**Defect formation energy and density of states near the Fermi level of gold vacancies in crystals that contain tin**

PBEsol calculations in GPAW 26.7.0 give the defect formation energy and density of states near the Fermi level of the 8 gold vacancies in crystals that contain tin listed here.

```
crystal     crystal structure                                                defect  defect formation energy (eV)  DOS within 0.4 eV of the Fermi level (states/eV per atom)
Cu2AuSn3             P6_3/mmc                          Au vacancy, cell of 35 atoms                         1.087                                                       0.35
CuAuSn                 I4/mmm                          Au vacancy, cell of 29 atoms                         0.960                                                       0.32
MnAuSn           half-Heusler                          Au vacancy, cell of 23 atoms                         1.627                                                       0.36
Ni4CuAuSn2               R-3m                          Au vacancy, cell of 31 atoms                         1.018                                                       0.56
Li4Au2SiSn                R3m           Au vacancy (11-fold site), cell of 31 atoms                         1.791                                                       0.27
AuSn                NiAs type                          Au vacancy, cell of 31 atoms                         0.619                                                       0.33
In3Au2Sn                  R3m  Au vacancy (next to 7 In and 1 Sn), cell of 23 atoms                         1.279                                                       0.40
AuPd3Sn2                P-3m1                          Au vacancy, cell of 35 atoms                         0.485                                                       0.37
```

Of all entries, the Au vacancy in Ni4CuAuSn2 has the highest density of states near the Fermi level (0.56 states/eV per atom) and the Au vacancy in Li4Au2SiSn the lowest (0.27 states/eV per atom). Sorting by density of states near the Fermi level leaves the defect formation energy without any clear pattern.

Only neutral defects are considered, and atoms added or removed are exchanged with the pure elements.